This table covers 10 crystals that contain barium. Their band gap and formation energy were calculated in VASP 6.6.1 at the r2SCAN level.

```
crystal	structure	band gap (eV)	formation energy (eV/atom)
Ba2LiReO6	Fm-3m	2.16	-2.58
Ba2ScZrO6	Fm-3m	0.00	-3.37
Ba3PtO4	I4/mmm	2.14	-2.33
ThBaTe4	C2/m	0.00	-1.49
Ba2TaSnO6	P4/mmm	0.00	-2.83
Ba2NbSbO6	Amm2	0.00	-2.68
BaNbS3	P6_3/mmc	0.00	-1.75
Ba3Ti2TaO9	P4/mmm	0.00	-3.40
BaO2	Pnma	4.02	-2.12
BaGaAu4	P6/mmm	0.00	-0.40
```

Comparing formation energy with band gap across the table reveals no clear pattern. The highest formation energy in the table belongs to BaGaAu4 (-0.40 eV/atom), the lowest to Ba3Ti2TaO9 (-3.40 eV/atom). Taken as a group, the 7 crystals that contain oxygen have a mean formation energy of -2.76 eV/atom, while the others have one of -1.21 eV/atom.